### A table of ionisation energy and minimum direct gap for films with (010) faces

We begin with a table of 7 films with (010) faces and their ionisation energy and minimum direct gap. The values come from calculations with HSE06@PBE, carried out in GPAW. Before these calculations, the structures had been relaxed with another method, LDA.

| crystal | crystal structure | film | ionisation energy (eV) | minimum direct gap (eV) |
|---|---|---|---|---|
| HfSnS3(010) | Pnma | 5.5 Å | 6.192 | 2.462 |
| SiO2(010) | Cc | 12.8 Å | 7.659 | 3.748 |
| PdPtSe2S2(010) | P2_1/c | 5.6 Å | 5.608 | 0.863 |
| Si2N2O(010) | Cmc2_1 | 11.0 Å | 7.478 | 4.780 |
| K2PtS2(010) | Immm | 6.9 Å | 4.670 | 2.664 |
| Pb2SeS(010) | C2/m | 8.4 Å | 4.981 | 1.736 |
| SiGeN2O(010) | Cc | 5.6 Å | 7.203 | 3.449 |

If we compare the ionisation energy with the minimum direct gap, we see a general tendency for a higher ionisation energy to come with a larger minimum direct gap. PdPtSe2S2(010) and K2PtS2(010) are one example that goes against this tendency. PdPtSe2S2(010) has the higher ionisation energy (5.608 eV against 4.670 eV), but its minimum direct gap is smaller: 0.863 eV against 2.664 eV.